# Bulk modulus and shear modulus of crystals that contain fluorine

The table below contains 8 crystals that contain fluorine. For each of them it gives the bulk modulus and shear modulus, which were calculated with PET-MAD-S 1.6 using UPET 0.3.1.

```
crystal             structure  bulk modulus (GPa)  shear modulus (GPa)
CuGePF                 P4/mmm                  89                43.75
LaYCF                    P3m1                  75                51.11
LuYSe2F2                 R-3m                  73                34.77
BaSrF4                 P4/nmm                  66                31.14
KBaF3        cubic perovskite                  48                15.61
Bi2Cl5F                I4/mmm                  39                15.14
Cs2LiGaH4F2              C2/m                  21                11.98
RbKAs2F12                 P-1                  20                11.25
```

There is a tendency, with some exceptions, for the shear modulus to be higher in crystals where the bulk modulus is higher. CuGePF and LaYCF go against this tendency. The bulk modulus of CuGePF (89 GPa) is higher than that of LaYCF (75 GPa), yet its shear modulus (43.75 GPa) is lower than the shear modulus of LaYCF (51.11 GPa). LaYCF has the highest shear modulus in this set, 51.11 GPa, while RbKAs2F12 has the lowest, 11.25 GPa.